**Calculated distance to the site's neighbours, change in volume per atom and density of states near the Fermi level of hafnium-doped crystals**

The table below lists 13 hafnium-doped crystals with their distance to the site's neighbours, change in volume per atom and density of states near the Fermi level, all calculated with LDA in VASP 6.6.1.

| crystal | crystal structure | defect | mean distance to neighbours (Å) | change in volume (%) | DOS within 0.4 eV of the Fermi level (states/eV per atom) |
|---|---|---|---|---|---|
| YSc2N3 | P-3m1 | Hf-doped, cell of 24 atoms | 2.217 | −0.202 | 0.083 |
| La3YAs4 | I4/mmm | Hf-doped, cell of 32 atoms | 2.824 | −1.360 | 0.161 |
| NbAl3 | I4/mmm | Hf-doped, cell of 36 atoms | 2.819 | 0.858 | 0.191 |
| YTaC2 | R-3m | Hf-doped, cell of 28 atoms | 2.280 | 0.950 | 0.202 |
| TaNbC2 | R-3m | Hf-doped, cell of 28 atoms | 2.242 | 0.625 | 0.319 |
| Sc2VN3 | P-3m1 | Hf-doped, cell of 24 atoms | 2.153 | 3.167 | 0.335 |
| ZrTi3Si4 | Pm | Hf-doped, cell of 32 atoms | 2.671 | −0.292 | 0.381 |
| Ti3NbN4 | R-3m | Hf-doped, cell of 32 atoms | 2.174 | 0.573 | 0.391 |
| TaMo4 | I4/m | Hf-doped, cell of 25 atoms | 2.763 | 0.468 | 0.524 |
| TiCr2 | cubic Laves | Hf-doped, cell of 24 atoms | 2.845 | 1.355 | 0.676 |
| Zr | hcp | Hf-doped, cell of 36 atoms | 3.127 | −0.102 | 1.083 |
| TiTaCo6 | P4/mmm | Hf-doped, cell of 32 atoms | 2.540 | 0.518 | 1.222 |
| TaNb3Co8 | P-4m2 | Hf-doped, cell of 24 atoms | 2.790 | 0.637 | 1.391 |

For this set, knowing the distance to the site's neighbours tells you little about the change in volume per atom.